### Crystals of space group P3m1 that contain arsenic: formation energy and mean nearest-neighbour distance

For this exercise I calculated the formation energy and mean nearest-neighbour distance of 10 crystals of space group P3m1 that contain arsenic with PET-OMAD-S, running UPET, and collected the results in the table below. The formula alone fixes the mean atomic mass, so this column does not depend on the calculations.

```
crystal      mean atomic mass (u)  formation energy (eV/atom)  mean nearest-neighbour distance (Å)
Al2InSbAs2                     73                      −0.221                                2.542
GaBSbAs                        69                       0.227                                2.266
AlGa2As2P                      58                      −0.375                                2.407
CaMg2SbAs                      57                      −0.821                                2.798
BeGeAs2                        58                      −0.107                                2.301
Ca2Mg4Bi3As                    88                      −0.645                                2.891
BaSrHgAs2                     115                      −0.804                                3.000
CaAl2GaAs                      48                      −0.412                                2.608
CaMg2BiAs                      75                      −0.727                                2.816
GaB2As3                        53                       0.058                                2.127
```

A larger mean nearest-neighbour distance tends to come with a lower formation energy here, although the pattern is not strict. Not every pair fits. The formation energy of Ca2Mg4Bi3As is higher than that of CaMg2SbAs (−0.645 eV/atom against −0.821 eV/atom), although the mean nearest-neighbour distance of Ca2Mg4Bi3As is larger (2.891 Å against 2.798 Å).

Calculations of this kind do not tell us whether all of these crystals can be made, and some of them exist only on paper.